This table holds calculated values of the formation energy and mean nearest-neighbour distance for 7 crystals that contain sulfur. All calculations used PBEsol and were run in ABINIT 10.8.3.

| crystal | structure | formation energy (eV/atom) | mean nearest-neighbour distance (Å) |
|---|---|---|---|
| Zr3TiS8 | R-3m | -1.51 | 2.4800 |
| AlCuS2 | P6_3/mmc | -0.73 | 2.1921 |
| Zn3Hg3SeS5 | P3m1 | -0.45 | 2.4039 |
| CuPS | Pnma | -0.27 | 2.1498 |
| CsReS4 | I4_1/amd | -0.56 | 2.3891 |
| ScCdSbS | R3m | -0.56 | 2.5737 |
| Ta2SO4 | C2/m | -2.25 | 1.9641 |

The highest formation energy belongs to CuPS, at -0.27 eV/atom. The lowest belongs to Ta2SO4, at -2.25 eV/atom. No clear tendency links the mean nearest-neighbour distance to the formation energy in this table.